## Films that contain silicon and their computed mean nearest-neighbour distance and surface energy

These are my PET-OMAD-S results from UPET for 12 films that contain silicon, listing the mean nearest-neighbour distance and surface energy of each.

```
crystal          crystal structure    film  mean nearest-neighbour distance (Å)  surface energy (J/m²)
Pd2SiGe(010)                Pmn2_1  11.6 Å                                2.452                  1.430
CaAl2Si2(11-20)              P-3m1   6.2 Å                                2.573                  1.010
TiTaSi4(001)                  P2/c   4.1 Å                                2.433                  2.491
Si3C(11-20)                    R3m  13.2 Å                                2.003                  0.825
Si3GeC2(110)                C222_1   4.6 Å                                1.906                  1.333
SiGeO4(001)                P-42_1m   5.6 Å                                1.692                  1.209
Mg2SiSnN4(100)                 I-4   4.7 Å                                1.899                  1.556
PdPtSi2(010)                Pmc2_1  18.0 Å                                2.405                  2.120
TaSiGe(0001)                P3_212   4.4 Å                                2.539                  1.935
Si4Ge3SnC2(010)                 Cm   5.5 Å                                2.042                  1.216
SiGe2Pb(100)                Pmn2_1   4.2 Å                                2.546                  0.651
ScHfSi(11-20)             P6_3/mmc   4.7 Å                                2.779                  1.255
```

In this set, the surface energy and the mean nearest-neighbour distance don't seem to be connected in any obvious way. ScHfSi(11-20) has the largest mean nearest-neighbour distance in the table at 2.779 Å, and SiGeO4(001) has the smallest mean nearest-neighbour distance at 1.692 Å.